For 11 crystals that contain oxygen, the following table gives the minimum direct gaps as calculated with r2SCAN in VASP. The mean atomic mass is fixed by the formula, so it is not a calculated result like the rest.

```
crystal    structure  minimum direct gap (eV)  mean atomic mass (u)
InP3O9            Cc                      5.5                    27
MgSc2GeO6     P2_1/c                      5.1                    28
Ca3WO6         Fm-3m                      3.3                    40
RbNbO3          P4mm                      3.1                    45
Y2GaInO6          R3                      3.6                    46
CaSnO2           R3m                      2.7                    48
CuPbAsO4         P-1                      2.3                    59
PbTiO3          I4/m                      2.6                    61
NaAuO2          C2/m                      1.9                    63
MgCdPb2O4       P4mm                      2.1                    77
Ag2BiO3         Pnn2                      1.0                    79
```

As a rule of thumb, the minimum direct gap tends to be smaller where the mean atomic mass is higher. There are exceptions. Not every crystal fits, though. Y2GaInO6 has a higher mean atomic mass than Ca3WO6 (46 u against 40 u), yet a larger minimum direct gap (3.6 eV against 3.3 eV). The minimum direct gap ranges from 1.0 eV for Ag2BiO3 up to 5.5 eV for InP3O9.